Calculated effective electron mass, mean nearest-neighbour distance and effective hole mass of crystals that contain mercury

Below are effective electron mass, mean nearest-neighbour distance and effective hole mass of 12 crystals that contain mercury, all computed with PBE using VASP 6.6.1. Calculations of this kind do not show whether all of these crystals can be made, and some exist only on paper.

| crystal | structure | electron mass (mₑ) | mean nearest-neighbour distance (Å) | hole mass (mₑ) |
|---|---|---|---|---|
| Mg5HgO6 | C2/m | 0.289 | 2.10 | 0.969 |
| HgSiO3 | C2/m | 0.200 | 1.84 | 1.383 |
| HgPbS2 | P3m1 | 0.178 | 2.66 | 0.738 |
| Zn7HgS8 | P3m1 | 0.156 | 2.37 | 0.394 |
| Zn7HgSeS7 | Pm | 0.145 | 2.38 | 0.401 |
| Be2CdHgSe4 | P3m1 | 0.092 | 2.35 | 0.265 |
| ZnBe2Cd4HgSe8 | Cm | 0.088 | 2.44 | 0.219 |
| Zn7HgTe7Se | Pm | 0.066 | 2.65 | 0.179 |
| MgCd2HgTe4 | Cm | 0.062 | 2.84 | 0.156 |
| Zn5HgTe6 | P3m1 | 0.051 | 2.70 | 0.172 |
| Zn6HgTe7 | R3m | 0.051 | 2.69 | 0.178 |
| Zn4HgTeSe4 | Imm2 | 0.048 | 2.54 | 0.122 |

MgCd2HgTe4 shows the largest mean nearest-neighbour distance here (2.84 Å), while HgSiO3 shows the smallest (1.84 Å). Crystals whose mean nearest-neighbour distance is larger tend to have a smaller effective hole mass. One case against the tendency is HgPbS2 versus Be2CdHgSe4: mean nearest-neighbour distance 2.66 Å against 2.35 Å, but effective hole mass 0.738 mₑ against 0.265 mₑ, so the effective hole mass of HgPbS2 is larger. HgPbS2 and Zn6HgTe7 have nearly the same mean nearest-neighbour distance (2.66 Å, 2.69 Å) but clearly different effective hole masses (0.738 mₑ, 0.178 mₑ).